UPET 0.3.1 was used with PET-OMat-S to calculate mean nearest-neighbour distance and density. The calculations cover 16 crystals that contain vanadium. The table below gives the results. Mean atomic masses are taken from the chemical formulas. They are not outputs of the calculations. Calculations of this kind do not establish that a crystal can be made. Some of the crystals here exist only on paper.

```
crystal       structure  mean nearest-neighbour distance (Å)  density (g/cm³)  mean atomic mass (u)
LaEuVPO8          I-4m2                                1.783            4.747                    42
V3Al3N8              R3                                1.797            3.523                    25
Ta2NbVO10          Amm2                                1.840            4.656                    48
Na3V6N11           P4bm                                1.924            3.059                    26
TaVC2               R3m                                2.003            8.270                    64
SrVInO4            I4mm                                2.084            5.625                    45
TiNbVN3            Imm2                                2.097            6.544                    39
TaNbV2N4             Pm                                2.110            9.059                    54
Nb4VN5             C2/m                                2.147            7.675                    49
V2CuS4           spinel                                2.289            4.059                    42
VMnFe2Co2Si2      P-4m2                                2.426            7.306                    49
VRu4Ge              P-6                                2.448           10.044                    88
VFe           CsCl type                                2.492            7.441                    53
VNiSi2Ge2          F222                                2.575            6.251                    52
VGe2             P6_222                                2.599            7.307                    65
VW                 Cmmm                                2.650           13.135                   117
```

The mean nearest-neighbour distance and the mean atomic mass mostly rise together. Where the mean nearest-neighbour distance is larger, the mean atomic mass is usually higher too. V2CuS4 and TaVC2 are an example of an exception. Although the mean nearest-neighbour distance of V2CuS4 is larger, at 2.289 Å against 2.003 Å, its mean atomic mass is lower, at 42 u against 64 u. The largest mean nearest-neighbour distance in the table is that of VW, 2.650 Å. The smallest is that of LaEuVPO8, 1.783 Å.